This memo covers 6 films with (0001) faces. For each one the table gives net spin moment per atom, density of states near the Fermi level and work function, as calculated with RPBE in GPAW 26.7.0. Structural relaxation was done separately and earlier, with PBE.

| crystal | crystal structure | film | net moment per atom (μB) | DOS within 0.2 eV of the Fermi level (states/eV per atom) | work function (eV) |
|---|---|---|---|---|---|
| V2O3(0001) | R-3c | 9.6 Å | 0.62 | 0.50 | 3.127 |
| FeCo2(0001) | – | 12 Å, Co at the surface | 1.97 | 1.24 | 4.773 |
| NiPdIr(0001) | – | 13 Å, Pd at the surface | 0.21 | 1.45 | 4.883 |
| FeCoPt(0001) | – | 12 Å, Pt at the surface | 1.56 | 0.77 | 4.930 |
| NiRhIr(0001) | – | 13 Å, Rh at the surface | 0.39 | 1.47 | 4.987 |
| NiIr2(0001) | – | 13 Å, Ir at the surface | 0.21 | 1.48 | 5.380 |

In most cases a higher density of states near the Fermi level goes along with a smaller net spin moment per atom. FeCo2(0001) and V2O3(0001) are a case where it does not hold. FeCo2(0001) has 1.24 states/eV per atom for density of states near the Fermi level and V2O3(0001) has 0.50 states/eV per atom, yet the net spin moment per atom of FeCo2(0001) is larger, at 1.97 μB against 0.62 μB. Crystals that contain nickel (3 of them) average 0.27 μB in net spin moment per atom, compared with 1.38 μB for the remainder.